## Crystals of space group Cmmm that contain hydrogen: density, formation energy and lattice parameter a

We calculated the density, formation energy and lattice parameter a of 9 crystals of space group Cmmm that contain hydrogen with PBEsol, using VASP 6.6.1, and collected the results in the table below. The mean atomic mass is not a calculated result. It follows from the formula.

```json
[
  {"crystal": "ZrCoH2", "density (g/cm³)": 7.5, "mean atomic mass (u)": 38.0, "formation energy (eV/atom)": -0.3978, "a (Å)": 6.3728},
  {"crystal": "Mg3CdH8", "density (g/cm³)": 2.6, "mean atomic mass (u)": 16.1, "formation energy (eV/atom)": -0.0799, "a (Å)": 6.3852},
  {"crystal": "ZrFeH2", "density (g/cm³)": 7.2, "mean atomic mass (u)": 37.3, "formation energy (eV/atom)": -0.3274, "a (Å)": 6.3521},
  {"crystal": "FeSnH2", "density (g/cm³)": 7.3, "mean atomic mass (u)": 44.1, "formation energy (eV/atom)": 0.4669, "a (Å)": 6.2614},
  {"crystal": "RbKAl2H8", "density (g/cm³)": 2.2, "mean atomic mass (u)": 15.5, "formation energy (eV/atom)": -0.1842, "a (Å)": 7.1027},
  {"crystal": "NaMnH4", "density (g/cm³)": 2.3, "mean atomic mass (u)": 13.7, "formation energy (eV/atom)": 0.0847, "a (Å)": 6.4678},
  {"crystal": "ZrNiH2", "density (g/cm³)": 7.3, "mean atomic mass (u)": 38.0, "formation energy (eV/atom)": -0.4357, "a (Å)": 6.3119},
  {"crystal": "Cd2NiH4", "density (g/cm³)": 6.9, "mean atomic mass (u)": 41.1, "formation energy (eV/atom)": 0.1105, "a (Å)": 5.9089},
  {"crystal": "Mg2NiH4", "density (g/cm³)": 2.9, "mean atomic mass (u)": 15.9, "formation energy (eV/atom)": -0.2166, "a (Å)": 6.1215}
]
```

By lattice parameter a, RbKAl2H8 comes out on top with 7.1027 Å and Cd2NiH4 at the bottom with 5.9089 Å. As a rule, a larger lattice parameter a comes with a lower mean atomic mass here, with some exceptions.

Compare ZrCoH2 and Mg2NiH4. The lattice parameter a is 6.3728 Å for ZrCoH2 and 6.1215 Å for Mg2NiH4, so ZrCoH2 has the larger lattice parameter a. Still, its mean atomic mass of 38.0 u is higher than the 15.9 u of Mg2NiH4. The 3 crystals that contain nickel have a mean lattice parameter a of 6.1141 Å, the rest one of 6.4903 Å. Compare ZrCoH2 and Mg3CdH8. Their lattice parameter a is nearly equal, 6.3728 Å and 6.3852 Å, while their mean atomic mass clearly differs, 38.0 u and 16.1 u.